The table lists the density and mean nearest-neighbour distance of 18 crystals of three elements. The values were calculated with rigid-ion Morse in LAMMPS 22 Jul 2025. The mean atomic mass comes from the formula alone, not from the calculations.

| crystal | density (g/cm³) | mean atomic mass (u) | mean nearest-neighbour distance (Å) |
|---|---|---|---|
| TiGe3O8 (P3m1) | 2.547 | 33 | 1.7221 |
| ZrTiO4 (Pnc2) | 4.865 | 34 | 1.9386 |
| TiZnO3 (I4/mcm) | 5.054 | 32 | 1.9776 |
| ZrTi3O8 (P-4m2) | 4.110 | 30 | 1.9691 |
| Si3GeO8 (Pmmm) | 4.577 | 24 | 1.8251 |
| Sc2Si2O7 (C2/m) | 3.342 | 23 | 1.6952 |
| ScAl3O6 (R-3) | 3.987 | 22 | 1.8546 |
| Si3GeO8 (P2/m) | 4.581 | 24 | 1.8255 |
| Mg3Zn2O5 (C2/m) | 5.046 | 28 | 2.0962 |
| Li6CoO4 (P4_2/nmc) | 2.723 | 15 | 1.9726 |
| Ba2MgO3 (P-3m1) | 5.874 | 58 | 2.4924 |
| CaZnO2 (R-3m) | 5.067 | 34 | 2.2026 |
| ZrSiO4 (P-42_1m) | 4.825 | 31 | 1.8841 |
| Mn2SiO4 (spinel) | 4.537 | 29 | 1.7952 |
| Si3GeO8 (C2) | 2.721 | 24 | 1.6061 |
| SiGe3O8 (Pmmm) | 5.660 | 31 | 1.8638 |
| Mg2Zn3O5 (R3m) | 4.557 | 32 | 1.9664 |
| GeSnO4 (F-43m) | 2.864 | 43 | 1.7513 |

The density and the mean nearest-neighbour distance tend to rise together. A higher density usually goes with a larger mean nearest-neighbour distance. Compare Si3GeO8 (Pmmm) and Li6CoO4. The density is 4.577 g/cm³ for Si3GeO8 (Pmmm) and 2.723 g/cm³ for Li6CoO4. The mean nearest-neighbour distance is 1.8251 Å for Si3GeO8 (Pmmm) and 1.9726 Å for Li6CoO4. So Si3GeO8 (Pmmm) has the higher density but the smaller mean nearest-neighbour distance. Among these crystals, the mean nearest-neighbour distance is largest for Ba2MgO3 and smallest for Si3GeO8 (C2). The values are 2.4924 Å and 1.6061 Å.